Calculated values of the effective electron mass, density and mean nearest-neighbour distance for 8 crystals that contain oxygen are collected in the table. The calculations used PBEsol in GPAW 26.7.0.

| crystal | structure | electron mass (mₑ) | density (g/cm³) | mean nearest-neighbour distance (Å) |
|---|---|---|---|---|
| SnPbBi2O6 | R-3 | 0.7 | 8.607 | 2.1684 |
| LaAl2BiO6 | I-42m | 0.3 | 7.652 | 2.0202 |
| Zr2GeSnO8 | I-42m | 0.4 | 6.414 | 1.9508 |
| V2Cd2O7 | Fd-3m | 0.7 | 5.961 | 1.9407 |
| WMoTeO9 | P-3m1 | 0.6 | 5.646 | 1.8874 |
| BaSrTe2O6 | Pm | 1.8 | 5.564 | 2.0331 |
| Na2TeO3 | P-3 | 1.1 | 4.088 | 2.0588 |
| SO2 | P4_12_12 | 5.5 | 1.736 | 1.4595 |

For the effective electron mass, the extremes are SO2 at 5.5 mₑ and LaAl2BiO6 at 0.3 mₑ. In most cases, a crystal with a higher density has a smaller effective electron mass. Against this tendency, SnPbBi2O6 has a higher density than Zr2GeSnO8 (8.607 g/cm³ against 6.414 g/cm³) and still a larger effective electron mass (0.7 mₑ against 0.4 mₑ).